# Computed ionisation energy, band gap and electron affinity of films that contain magnesium

This entry collects ionisation energy, band gap and electron affinity of 9 films that contain magnesium, each obtained with LDA in VASP. The geometries were relaxed with HSE06 prior to these calculations.

```
crystal	crystal structure	film	ionisation energy (eV)	band gap (eV)	electron affinity (eV)
MgF2(110)	rutile	16.4 Å	9.207	5.82	3.4
Mg2AlAgS4(100)	I-42m	14.2 Å	6.418	1.34	5.1
Mg2CdSeS2(010)	Cmc2_1	3.6 Å	6.381	2.84	3.5
MgZnSe2(110)	I-42d	8.2 Å	6.190	2.19	4.0
Mg2ZnSe2S(100)	Cmc2_1	18.5 Å	6.176	2.34	3.8
MgTe(11-20)	NiAs type	6.3 Å	5.607	0.86	4.7
Mg3BN3(110)	P4/mmm	4.4 Å	4.498	0.99	3.5
SrMg2As2(11-20)	P-3m1	17.6 Å	4.454	1.15	3.3
Sr2MgSb2(110)	Cmc2_1	9.2 Å	3.348	0.73	2.6
```

Crystals with a larger band gap mostly have a higher ionisation energy as well, though not without exception. Mg2ZnSe2S(100) and Mg2AlAgS4(100) go against this tendency: Mg2ZnSe2S(100) has the larger band gap (2.34 eV against 1.34 eV), yet its ionisation energy is lower (6.176 eV against 6.418 eV). MgF2(110) has the largest band gap in the table (5.82 eV), and Sr2MgSb2(110) has the smallest band gap (0.73 eV).